# Calculated maximum shift of a host atom and outward shift of the neighbours for copper vacancies in crystals that contain copper

For 6 copper vacancies in crystals that contain copper, the table reports the maximum shift of a host atom and outward shift of the neighbours. These are calculated values: LAMMPS was used with EAM throughout.

\begin{tabular}{lrrrr}
\hline
crystal & crystal structure & defect & max. shift of a host atom (Å) & mean outward shift of neighbours (Å) \\
\hline
NiCu & R-3m & Cu vacancy, cell of 31 atoms & 0.0 & -0.04 \\
AlCu3 & P2\_1/m & Cu vacancy (next to 5 Al and 7 Cu), cell of 31 atoms & 0.1 & -0.02 \\
AlCu & C2/m & Cu vacancy (site 3 of 3), cell of 29 atoms & 0.1 & -0.03 \\
Cu3Au & Cu3Au type & Cu vacancy, cell of 31 atoms & 0.1 & -0.01 \\
CuAu3 & Cu3Au type & Cu vacancy, cell of 31 atoms & 0.0 & -0.01 \\
AlCuAg & P3m1 & Cu vacancy, cell of 26 atoms & 0.1 & -0.01 \\
\hline
\end{tabular}

Knowing the maximum shift of a host atom of a crystal in this set does not tell you much about its outward shift of the neighbours.